**Crystals of two elements compared by density of states near the Fermi level and Fermi velocity**

I ran WC+SOC calculations in FLEUR for 12 crystals of two elements, and the table collects the resulting density of states near the Fermi level and Fermi velocity. The atomic positions and cells had been relaxed with PBEsol before I ran these calculations. The mean atomic mass in the table follows from the formula alone, not from any calculation.

<table>
<tr><th>crystal</th><th>DOS within 0.2 eV of the Fermi level (states/eV per atom)</th><th>mean atomic mass (u)</th><th>mean Fermi velocity (×10⁵ m/s)</th></tr>
<tr><td>PtRh (P-3m1)</td><td>1.64</td><td>149.0</td><td>3.136</td></tr>
<tr><td>LaHg (CsCl type)</td><td>1.35</td><td>169.8</td><td>3.340</td></tr>
<tr><td>YHg (CsCl type)</td><td>1.10</td><td>144.7</td><td>3.265</td></tr>
<tr><td>LuHg (CsCl type)</td><td>0.74</td><td>187.8</td><td>4.669</td></tr>
<tr><td>WN (WC type)</td><td>0.52</td><td>98.9</td><td>6.697</td></tr>
<tr><td>NbB2 (P6/mmm)</td><td>0.34</td><td>38.2</td><td>8.185</td></tr>
<tr><td>LiPd (WC type)</td><td>0.32</td><td>56.7</td><td>7.457</td></tr>
<tr><td>WSi (WC type)</td><td>0.32</td><td>106.0</td><td>4.588</td></tr>
<tr><td>ScB2 (P6/mmm)</td><td>0.31</td><td>22.2</td><td>6.017</td></tr>
<tr><td>WGe (WC type)</td><td>0.29</td><td>128.2</td><td>4.621</td></tr>
<tr><td>NiSi (Pmmn)</td><td>0.28</td><td>43.4</td><td>5.868</td></tr>
<tr><td>WC (WC type)</td><td>0.15</td><td>97.9</td><td>4.941</td></tr>
</table>

I see a general tendency for the mean atomic mass to be higher when the density of states near the Fermi level is higher. It is a tendency, not a law. NbB2 and WGe break the pattern. With 0.34 states/eV per atom, NbB2 has the higher density of states near the Fermi level (against 0.29 states/eV per atom for WGe), while its mean atomic mass of 38.2 u is lower than the 128.2 u of WGe.

A further case is ScB2 compared with WC. Here ScB2 has the higher density of states near the Fermi level (0.31 states/eV per atom, against 0.15 states/eV per atom for WC), and still its mean atomic mass of 22.2 u is lower than the 97.9 u I obtained for WC. The density of states near the Fermi level goes up and down as one element moves down its group: WC 0.15 states/eV per atom, WSi 0.32 states/eV per atom, WGe 0.29 states/eV per atom. If I sort the table by density of states near the Fermi level, PtRh comes out on top at 1.64 states/eV per atom and WC at the bottom at 0.15 states/eV per atom. Averaging the density of states near the Fermi level gives 1.06 states/eV per atom for the 3 crystals that contain mercury and 0.46 states/eV per atom for all the others.